Fermi velocity, density of states near the Fermi level and lattice parameter a of crystals of space group P3m1 that contain carbon

The table lists the Fermi velocity, density of states near the Fermi level and lattice parameter a of 7 crystals of space group P3m1 that contain carbon, calculated with AM05 in SIESTA 5.4.2. The mean atomic mass needs no calculation, since it follows from each formula.

```
crystal  mean atomic mass (u)  mean Fermi velocity (×10⁵ m/s)  DOS within 0.2 eV of the Fermi level (states/eV per atom)  a (Å)
GeSn2C                   80.5                            3.92                                                       0.19   3.94
TiNbC                    50.9                            2.64                                                       0.97   3.06
TaNbC                    95.3                            3.46                                                       0.30   3.10
NbWCN                    75.7                            3.93                                                       0.25   2.90
NbMoCN                   53.7                            3.44                                                       0.29   2.91
NbVC                     52.0                            2.38                                                       0.57   3.00
TiNbCN                   41.7                            3.28                                                       0.45   3.03
```

TiNbC and GeSn2C mark the two ends of the range in density of states near the Fermi level, with 0.97 states/eV per atom and 0.19 states/eV per atom. A higher Fermi velocity tends to come with a lower density of states near the Fermi level. TiNbC and NbVC go against this. TiNbC has the higher Fermi velocity (2.64 ×10⁵ m/s against 2.38 ×10⁵ m/s), yet its density of states near the Fermi level, 0.97 states/eV per atom, is higher than that of NbVC, 0.57 states/eV per atom.